Results for point defects in crystals that contain ruthenium: defect formation energy and density of states near the Fermi level

The following table holds results for 11 point defects in crystals that contain ruthenium, namely their defect formation energy and density of states near the Fermi level. These were computed with r2SCAN in GPAW 26.7.0.

| crystal | crystal structure | defect | defect formation energy (eV) | DOS within 0.4 eV of the Fermi level (states/eV per atom) |
|---|---|---|---|---|
| V2RuMo | Heusler | Mo-on-Ru antisite, cell of 32 atoms | 0.5 | 0.51 |
| MgRuN2 | R3m | H interstitial, cell of 29 atoms | −0.5 | 0.41 |
| Ru5Si3 | Pbam | Ru vacancy (next to 8 Ru and 6 Si), cell of 31 atoms | 1.3 | 0.65 |
| TiNbAl2Ru4 | P4/mmm | Nb vacancy, cell of 31 atoms | 5.0 | 0.68 |
| Ru2B3 | P6_3/mmc | Ru vacancy, cell of 39 atoms | 3.1 | 0.20 |
| RuC2 | Pmmn | Ru vacancy, cell of 23 atoms | 0.4 | 0.51 |
| NbRuO4 | Cmmm | O vacancy (next to 1 Nb and 2 Ru), cell of 23 atoms | 4.2 | 0.48 |
| Al3Ru2 | I4/mmm | Al-on-Ru antisite, cell of 25 atoms | −0.1 | 0.29 |
| AlRu | CsCl type | H interstitial, cell of 33 atoms | 0.4 | 0.65 |
| Al4CuRu | P4/mmm | Al vacancy, cell of 23 atoms | 1.6 | 0.34 |
| YRu2Si2 | I4/mmm | Ru interstitial, cell of 26 atoms | 2.9 | 0.47 |

The highest density of states near the Fermi level in the table belongs to the Nb vacancy in TiNbAl2Ru4 (0.68 states/eV per atom), and the lowest to the Ru vacancy in Ru2B3 (0.20 states/eV per atom). In this table, the defect formation energy and the density of states near the Fermi level show no clear relation to each other.

The defect energies are given for neutral defects, with atoms exchanged with the pure elements.